### Volume per atom, formation energy and density of crystals that contain silver

We calculated the volume per atom, formation energy and density of 12 crystals that contain silver. The method was MACE-MPA-0. The program was MACE 0.3.16. The results are collected in the table below.

| crystal | structure | volume per atom (Å³) | formation energy (eV/atom) | density (g/cm³) |
|---|---|---|---|---|
| Cu5Ag3O4 | C2 | 15.152 | -0.392 | 6.4 |
| Ag3SbO4 | P-43n | 16.007 | -0.694 | 6.6 |
| AgSbTe2 | P4/mmm | 28.944 | -0.070 | 7.0 |
| Mn3Cu5Ag2 | P4/mmm | 14.020 | 0.139 | 8.3 |
| Ga2Ni3Ag3 | Pmmm | 14.314 | -0.018 | 9.3 |
| In3Ni5AgAu7 | Amm2 | 16.548 | 0.003 | 13.3 |
| Zr2Ag | Fd-3m | 21.515 | 0.033 | 7.5 |
| Ag4Au | Ccce | 20.364 | 0.158 | 10.2 |
| AgTe | rock salt | 25.199 | -0.035 | 7.8 |
| AgHgAsS3 | Cc | 23.702 | -0.124 | 5.6 |
| CuAgSn2 | Pmm2 | 21.777 | 0.130 | 7.8 |
| CdAg2 | cubic Laves | 20.382 | 0.031 | 8.9 |

Which crystal has the highest formation energy? The answer is Ag4Au, with 0.158 eV/atom. The lowest formation energy is found for Ag3SbO4, with -0.694 eV/atom. Now compare the formation energy with the density. Crystals with a higher formation energy mostly have a higher density as well. This is a tendency, not a strict rule. Not every crystal follows this trend. Compare Mn3Cu5Ag2 with In3Ni5AgAu7. Mn3Cu5Ag2 has the higher formation energy of the two, 0.139 eV/atom against 0.003 eV/atom. Yet its density is lower, 8.3 g/cm³ against 13.3 g/cm³. The same kind of exception appears with CuAgSn2 and Ga2Ni3Ag3. With 0.130 eV/atom, CuAgSn2 has the higher formation energy of the two, since Ga2Ni3Ag3 has -0.018 eV/atom. Its density, however, is lower. It is 7.8 g/cm³ for CuAgSn2 and 9.3 g/cm³ for Ga2Ni3Ag3.